This table collects calculated density and volume per atom for 11 crystals of space group R-3m. The method throughout is PBE, and the program is VASP 6.6.1. Unlike the other columns, the mean atomic mass was not calculated but simply taken from the formula.

```
crystal   density (g/cm³)  volume per atom (Å³)  mean atomic mass (u)
Si2BiTe5              4.8                  38.8                   113
CdTeSe3               5.5                  28.6                    95
Ag2IBr                6.5                  27.1                   106
Tl3F2                 9.1                  23.7                   130
Sn3H2                 6.4                  18.7                    72
BeF3                  1.7                  15.8                    17
Ge2N                  5.6                  15.7                    53
Pd                   11.5                  15.3                   106
Zn3H2                 5.0                  13.3                    40
Ag2B3                 7.1                  11.6                    50
NaH2                  1.2                  11.6                     8
```

Averaged over the 3 crystals that contain hydrogen, the volume per atom is 14.5 Å³, compared with 22.1 Å³ for the rest. The volume per atom and the mean atomic mass tend to go together here. Where the volume per atom is larger, the mean atomic mass is mostly higher as well.

Compare Sn3H2 with Pd: the volume per atom of Sn3H2 is larger (18.7 Å³ against 15.3 Å³), while its mean atomic mass is lower (72 u against 106 u). This runs against the tendency. Another case that does not follow the tendency involves CdTeSe3 and Tl3F2. With 28.6 Å³, the volume per atom of CdTeSe3 is larger than the 23.7 Å³ of Tl3F2, while the mean atomic mass of CdTeSe3 is lower, 95 u against 130 u.

The densities here are likely slightly too low, because PBE usually gives volumes a little larger than measured.